### Exercise: density and density of states near the Fermi level for a set of crystals that contain oxygen

The density and density of states near the Fermi level of 10 crystals that contain oxygen appear in the table that follows. They come from calculations with LDA, carried out in GPAW 26.7.0. The mean atomic mass column is obtained from the formula alone, not from the computed results.

```
crystal	density (g/cm³)	DOS within 0.2 eV of the Fermi level (states/eV per atom)	mean atomic mass (u)
LiO (rock salt)	2.43	1.178	11.5
Ti4O (Pm-3m)	5.11	0.795	41.5
VFeO4 (Cmmm)	5.34	0.717	28.5
NbO2 (I4_1/amd)	6.15	0.237	41.6
CuO (wurtzite)	6.21	1.055	39.8
Sr2NbWO6 (P4/m)	7.41	0.227	54.8
RuO2 (rutile)	7.44	0.560	44.4
ReWO6 (P4/mmm)	7.44	0.156	58.3
Ba2TaFeO6 (P4/mmm)	7.99	0.257	60.7
CdO (rock salt)	8.59	0.190	64.2
```

Looking down the density of states near the Fermi level column, the values run from 0.156 states/eV per atom for ReWO6 up to 1.178 states/eV per atom for LiO. As a general tendency, where the mean atomic mass is higher, the density of states near the Fermi level is lower. Compare Ba2TaFeO6 with Sr2NbWO6. The mean atomic mass of Ba2TaFeO6 is higher (60.7 u against 54.8 u), while its density of states near the Fermi level is higher (0.257 states/eV per atom against 0.227 states/eV per atom). Although Ti4O and NbO2 share practically the same mean atomic mass (41.5 u, 41.6 u), their densities of states near the Fermi level of 0.795 states/eV per atom and 0.237 states/eV per atom are clearly apart.